This table collects calculated band gap on the k-point mesh, formation energy and volume per atom for 11 crystals of space group C222_1, obtained with PBE+U in VASP. A gap below 0.1 eV counts as zero.

| crystal | gap on the k-point mesh (eV) | formation energy (eV/atom) | volume per atom (Å³) |
|---|---|---|---|
| V2Cu4O7 | 0.83 | -1.477 | 14.2 |
| Tl2CoGe2O6 | 2.40 | -1.684 | 17.0 |
| Rb2NiSn2O6 | 1.47 | -1.728 | 19.7 |
| K2NiSn2O6 | 1.53 | -1.731 | 19.0 |
| Cs2NiGe2O6 | 2.73 | -1.950 | 18.2 |
| Rb2FeGe2O6 | 1.79 | -2.051 | 17.4 |
| Mn2Si2Pb2O9 | 0.99 | -2.296 | 14.5 |
| Rb2NiSi2O6 | 3.58 | -2.576 | 15.8 |
| Rb2CoSi2O6 | 3.25 | -2.638 | 15.9 |
| Rb2FeSi2O6 | 2.66 | -2.674 | 16.4 |
| Gd3TaO7 | 3.41 | -3.794 | 14.2 |

The band gap on the k-point mesh and the formation energy tend to move in opposite directions: a larger band gap on the k-point mesh usually goes with a lower formation energy. Tl2CoGe2O6 goes against this tendency: its band gap on the k-point mesh is larger than that of Mn2Si2Pb2O9 (2.40 eV against 0.99 eV), yet its formation energy is higher (-1.684 eV/atom against -2.296 eV/atom). Among these crystals, the formation energy is highest for V2Cu4O7 (-1.477 eV/atom) and lowest for Gd3TaO7 (-3.794 eV/atom).